# Films with (0001) faces, with calculated maximum atomic spin moment and density of states near the Fermi level

Each row of the table is one of 8 films with (0001) faces, and the columns give its maximum atomic spin moment and density of states near the Fermi level. The numbers were calculated in FLEUR with LDA. The atomic positions and cell shapes were taken from a prior relaxation with PBEsol.

| crystal | crystal structure | film | max. spin moment of an atom (μB) | DOS within 0.2 eV of the Fermi level (states/eV per atom) |
|---|---|---|---|---|
| Pr2O3(0001) | P-3m1 | 5.9 Å | 1.9 | 4.20 |
| LiFe6Ge4(0001) | R-3m | 19.1 Å | 1.8 | 0.78 |
| CoNi3(0001) | P6_3/mmc | 4.0 Å | 1.8 | 1.57 |
| Co(0001) | P6_3/mmc | 4.0 Å | 1.7 | 0.81 |
| CoNiCu(0001) | – | 12 Å, Cu at the surface | 1.5 | 1.06 |
| NiPt2(0001) | CdI2 type | 6.5 Å | 1.0 | 1.63 |
| Ni(0001) | – | 10 Å, Ni at the surface | 0.7 | 2.02 |
| HfTi6Al(0001) | – | 9 Å, Al at the surface | 0.1 | 1.63 |

Of the crystals listed, Pr2O3(0001) has the largest maximum atomic spin moment (1.9 μB) and HfTi6Al(0001) the smallest (0.1 μB). Sorting by density of states near the Fermi level does not put the crystals in any recognisable order of maximum atomic spin moment. Of the crystals in the table, 3 contain cobalt. Their maximum atomic spin moment averages 1.7 μB, while the other crystals average 1.1 μB.